Included here are 9 point defects in crystals that contain indium, each with its outward shift of the neighbours and defect formation energy. The calculations were carried out in VASP at the LDA level.

```
crystal,crystal structure,defect,mean outward shift of neighbours (Å),defect formation energy (eV)
InN,wurtzite,"In vacancy, cell of 35 atoms",0.219,6.64
GaInO3,R3c,"Ga vacancy, cell of 39 atoms",0.170,9.81
AlGaIn2N4,Pm,"In-on-Ga antisite, cell of 32 atoms",0.164,1.42
GaInSb2,P3m1,"In-on-Ga antisite (site 3 of 3), cell of 36 atoms",0.129,0.01
AlGa2In2N5,R3m,"Ga vacancy (site 2 of 2), cell of 39 atoms",0.122,5.06
AlGa2InS6,R3,"S vacancy (site 2 of 2), cell of 29 atoms",-0.048,2.42
InAgAu3,P3m1,"Au vacancy (next to 3 Ag, 6 Au and 2 In), cell of 29 atoms",-0.142,0.31
AlInO3,R32,"Al-on-In antisite, cell of 40 atoms",-0.170,-3.61
InFeO3,P6_3/mmc,"Fe-on-In antisite, cell of 30 atoms",-0.219,1.05
```

The largest outward shift of the neighbours in the table belongs to the In vacancy in InN (0.219 Å), and the smallest to the Fe-on-In antisite in InFeO3 (-0.219 Å). There is a broad tendency for a larger outward shift of the neighbours to go with a higher defect formation energy. One counter-example is the In-on-Ga antisite in AlGaIn2N4, whose outward shift of the neighbours of 0.164 Å is larger than the 0.122 Å of the Ga vacancy in AlGa2In2N5. Even so, its defect formation energy is lower, at 1.42 eV compared with 5.06 eV. Splitting the table, the 3 crystals that contain nitrogen average 0.168 Å in outward shift of the neighbours, and the remainder -0.047 Å. Defect energies are given for neutral defects, with atoms exchanged with the pure elements.